SevenNet was used with SevenNet-l3i5 to calculate minimum optical phonon frequency, elastic constant C12, shear modulus and elastic constant C11. The calculations cover 16 crystals of space group P-4m2. The table below gives the results.

```
crystal      min. optical phonon at Γ (cm⁻¹)  C12 (GPa)  shear modulus (GPa)  C11 (GPa)
Rb3K3Au2O2                              30.2       9.16                 9.80      35.59
GePb2C                                  55.2      36.02                13.67      63.97
Ge3Pb                                   51.1      38.90                13.73      66.18
LiInSe2                                 64.6      13.48                14.19      59.20
Al3AgAs2Se2                             28.2      30.19                15.09      92.16
ZnCuO2                                  87.5     100.51                18.44     161.81
SiGe2Pb                                 75.4      46.68                19.77      93.79
Zn5CuO6                                 60.3      83.67                30.90     188.69
TaSiC2                                 195.8     116.11                45.35     304.63
Nb4Ni3P8                                55.3     189.49                52.31     323.00
NbVCo3Cu3                               72.2     217.51                55.11     298.32
Zr3Ti3In2C2                             89.6      76.47                56.75     254.71
Mg3Ni8Pd                                79.8      88.49                57.88     224.59
Co3Ni3Cu2                              137.4     185.46                80.75     266.63
MnCoNi3Pt3                              84.8     174.26                84.86     290.85
MnFeCo3Ni3                             138.3     172.41                87.00     259.37
```

The minimum optical phonon frequency ranges from 28.2 cm⁻¹ for Al3AgAs2Se2 to 195.8 cm⁻¹ for TaSiC2. The minimum optical phonon frequency and the shear modulus mostly rise together. Where the minimum optical phonon frequency is higher, the shear modulus is usually higher too. The tendency does not hold for every pair. For TaSiC2, the minimum optical phonon frequency is higher than for MnCoNi3Pt3 (195.8 cm⁻¹ and 84.8 cm⁻¹), but the shear modulus is lower (45.35 GPa and 84.86 GPa). Another exception is ZnCuO2 compared with Nb4Ni3P8. ZnCuO2 has the higher minimum optical phonon frequency, at 87.5 cm⁻¹ against 55.3 cm⁻¹. Its shear modulus is nonetheless lower, at 18.44 GPa against 52.31 GPa.